# Volume per atom and density of crystals that contain zirconium

The table lists volume per atom and density for 16 crystals that contain zirconium. We compute every value with SevenNet-0, running SevenNet.

```
crystal	structure	volume per atom (Å³)	density (g/cm³)
Zr2Hf2TiWN6	C2	11.3	10.500
ZrMo2O8	C2/c	13.7	4.516
ZrSe2	Pbcn	26.2	5.270
Zr3SnO8	I-42m	11.9	6.074
ZrHfTa3NbC6	Cm	11.7	11.516
Zr2AlN	R-3m	16.7	5.550
CaZrAl2O6	Imm2	10.2	4.569
ZrSiO4	Pmmm	10.8	4.680
Ba2ZrTiO6	Pmm2	14.5	5.828
Sr2ZrVS6	P-3m1	23.6	3.583
ZrSnO3	cubic perovskite	14.8	5.801
ZrHfTi2O8	Cm	13.3	5.127
ZrRu3C	Pm-3m	13.8	9.777
SrSc2ZrO6	P4/mmm	12.9	4.680
ZrHfCo4Si4	Cmmm	13.5	7.607
YZrS2	R-3m	19.5	5.200
```

Of all these crystals, Sr2ZrVS6 shows the lowest density at 3.583 g/cm³, while ZrHfTa3NbC6 reaches 11.516 g/cm³, the highest density here. Volume per atom goes up and down with no clear relation to density in these crystals. The density follows from two numbers: the mean atomic mass and the volume per atom. Dividing the first, in u, by the second, in Å³, and multiplying by 1.6605 gives g/cm³. For ZrSe2 we find a density of 5.270 g/cm³ and a volume per atom of 26.2 Å³. For YZrS2 the density is about the same, 5.200 g/cm³, but the volume per atom is clearly different, 19.5 Å³.